Table: density of states near the Fermi level and Fermi velocity of crystals that contain silver

For 9 crystals that contain silver, the table lists density of states near the Fermi level and Fermi velocity. These are calculated values, obtained with r2SCAN+rVV10 in VASP. These calculations start from structures relaxed earlier with r2SCAN. I worked out the mean atomic mass from each formula, so it isn't a product of the calculations.

```
crystal            DOS within 0.2 eV of the Fermi level (states/eV per atom)  mean atomic mass (u)  mean Fermi velocity (×10⁵ m/s)
InCu2Ag (F-43m)                                                         0.26                    87                          13.365
AgAu2 (CdI2 type)                                                       0.26                   167                          13.634
CuAg (R-3m)                                                             0.27                    86                          12.805
Cu2AgSb (F-43m)                                                         0.28                    89                           6.480
InAg (P4/mmm)                                                           0.32                   111                          12.857
NiCu2Ag (I-4m2)                                                         0.45                    73                           6.006
ZnAgRe2 (P4/mmm)                                                        0.72                   136                           5.478
Ni2CuAg (F-43m)                                                         1.02                    72                           2.297
Zr3Ag (I4/mmm)                                                          1.15                    95                           2.888
```

The Fermi velocity is highest for AgAu2, at 13.634 ×10⁵ m/s, and lowest for Ni2CuAg, at 2.297 ×10⁵ m/s. On the whole, crystals with a higher Fermi velocity have a lower density of states near the Fermi level, though not without exceptions. Take InAg and CuAg, which do not fit: the Fermi velocity of InAg is higher (12.857 ×10⁵ m/s, against 12.805 ×10⁵ m/s for CuAg), whilst its density of states near the Fermi level is higher (0.32 states/eV per atom, against 0.27 states/eV per atom).